**Crystals of four elements: effective hole masses**

The table that follows gathers 10 crystals of four elements together with their effective hole masses. The values are not measured but calculated, with vdW-DF-cx as implemented in SIESTA. Unlike the other columns, the mean atomic mass requires no calculation of the kind described here, since it is fixed by the formula.

| crystal | structure | hole mass (mₑ) | mean atomic mass (u) |
|---|---|---|---|
| ZnSnSeS | R3m | 0.552 | 74 |
| AlBAsN | P-6m2 | 0.188 | 32 |
| InBAsN | P-6m2 | 1.017 | 54 |
| Cd6TeSe2S3 | P31m | 0.225 | 88 |
| YScIn2N4 | R3m | 0.423 | 52 |
| Al2Ga2InP5 | Imm2 | 0.252 | 46 |
| Na10In2Se3S5 | P1 | 0.629 | 43 |
| SrLaGaO4 | I4mm | 2.314 | 51 |
| La3Si2N3O4 | Immm | 0.967 | 48 |
| Zn5TeSeS3 | C222 | 0.373 | 63 |

For these crystals, mean atomic mass and effective hole mass seem to vary independently of one another. No crystal in the table exceeds SrLaGaO4 in effective hole mass (2.314 mₑ), and none falls below AlBAsN (0.188 mₑ). I find YScIn2N4 and SrLaGaO4 almost equal in mean atomic mass (52 u and 51 u), yet far apart in effective hole mass (0.423 mₑ and 2.314 mₑ).